## A data brief on crystals of two elements: band gaps

For 11 crystals of two elements, the band gaps were calculated with PBE+D3(BJ), using SIESTA, and are listed in the table. Structural relaxation was done beforehand, with PBE. Mean atomic masses are derived from the formulas and are not outputs of the calculations.

```
crystal             mean atomic mass (u)  band gap (eV)
Si3N4 (P6_3/m)                      20.0            4.1
SiO2 (C222_1)                       20.0            6.0
InAs (zinc blende)                  94.9            0.0
Rb2S3 (Cmc2_1)                      53.4            1.3
InN (wurtzite)                      64.4            0.0
GeO2 (rutile)                       34.9            0.9
Ga2O3 (C2/m)                        37.5            1.9
Sr2Ge (Pnma)                        82.6            0.4
Ge3N4 (P6_3/m)                      39.1            1.9
B2Te5 (I4/m)                        94.2            0.9
SiO2 (P3_221)                       20.0            5.7
```

The 3 crystals that contain silicon have a mean band gap of 5.3 eV, while the others have a mean of 0.9 eV. In most cases, a crystal whose band gap is larger has a lower mean atomic mass. For Ge3N4 and GeO2, the relation is reversed. The band gap of Ge3N4 is larger (1.9 eV against 0.9 eV), but its mean atomic mass is higher (39.1 u against 34.9 u). B2Te5 and InN also run against the tendency: B2Te5 has the larger band gap (0.9 eV against 0.0 eV), yet its mean atomic mass is higher (94.2 u against 64.4 u).